For 6 crystals that contain copper I computed the band gaps with AM05. The calculations were carried out in VASP, and the table summarizes the results. Before these calculations, I had relaxed all structures with HSE06. The mean atomic mass column requires no calculation, as it is determined by the formula of each crystal.

| crystal | band gap (eV) | mean atomic mass (u) |
|---|---|---|
| BaCu2O2 (I4_1/amd) | 1.394 | 59 |
| AlGaCu2O4 (P2/m) | 1.488 | 36 |
| GaCuO2 (R-3m) | 0.992 | 41 |
| AlGaCu2O4 (P2/c) | 1.493 | 36 |
| AlCuO2 (R-3m) | 1.961 | 31 |
| CuBSe2 (I-42d) | 1.398 | 58 |

The band gap and the mean atomic mass broadly run against each other in this table. A larger band gap usually comes with a lower mean atomic mass. The trend breaks down for BaCu2O2 relative to GaCuO2. Its band gap is larger, at 1.394 eV against 0.992 eV, but its mean atomic mass is higher, at 59 u against 41 u.